Listed here are maximum gap near the Fermi level and distance to the site's neighbours for 11 point defects in crystals that contain phosphorus. They were obtained from calculations with Quantum ESPRESSO 7.5 at the PBEsol level.

| crystal | crystal structure | defect | max. gap near the Fermi level (eV) | mean distance to neighbours (Å) |
|---|---|---|---|---|
| Ga2InAs2P | Imm2 | 25% S | 0.213 | 2.51 |
| PdP2 | C2/c | 6.25% Si | 0.218 | 2.31 |
| AlGaIn3P5 | Imm2 | 20% Se | 0.412 | 2.65 |
| BP | zinc blende | Cd-doped, cell of 54 atoms | 0.538 | 2.30 |
| GaAlP2 | P3m1 | 16.7% Se | 0.713 | 2.48 |
| CaCd2P2 | P-3m1 | Sb-doped, cell of 30 atoms | 0.726 | 2.89 |
| Al2Ga4AsP5 | Cm | 25% Sn | 0.732 | 2.57 |
| AlInP2 | R3m | 14.3% Sn | 1.070 | 2.62 |
| GaP | I-4m2 | 12.5% Zn, +1.5% biaxial strain in the (001) plane | 1.094 | 2.34 |
| P | – | 3.12% Sb, sheet | 1.668 | 2.54 |
| BaZrP2O8 | P-3m1 | Ge-doped, cell of 36 atoms | 3.978 | 1.75 |

At the upper end of the maximum gap near the Fermi level range is Ge-doped BaZrP2O8 with 3.978 eV. At the lower end is Ga2InAs2P with 25% S with 0.213 eV. No clear dependence of the distance to the site's neighbours on the maximum gap near the Fermi level can be read from the table.